We calculated the mean nearest-neighbour distance and density of 10 crystals with the fluorite structure with LDA, using VASP 6.6.1. The results are shown in the table below. The mean atomic mass is given for reference. It follows from the formula and is not something the calculations produce.

```
crystal  mean nearest-neighbour distance (Å)  density (g/cm³)  mean atomic mass (u)
PtW2                                  2.5898             17.5                 187.6
NiW2                                  2.4547             15.5                 142.1
AuSb2                                 2.9163              9.6                 146.8
HgSn2                                 2.9886              8.8                 146.0
WSi2                                  2.5184              8.1                  80.0
CuSn2                                 2.7462              7.8                 100.3
HfS2                                  2.6447              7.1                  80.9
CdF2                                  2.3016              6.7                  50.1
GeO2                                  2.0507              6.5                  34.9
PdSi2                                 2.4809              5.7                  54.2
```

Comparing any two crystals in the table, the one with the larger mean nearest-neighbour distance will usually have the higher mean atomic mass too. This is a general pattern rather than a rule without exceptions. We can see an exception when we compare HgSn2 with PtW2. HgSn2 has the larger mean nearest-neighbour distance (2.9886 Å against 2.5898 Å), and yet its mean atomic mass of 146.0 u is lower than the 187.6 u of PtW2. The mean nearest-neighbour distance spans a range from 2.0507 Å for GeO2 up to 2.9886 Å for HgSn2. These are the smallest and largest values in the table.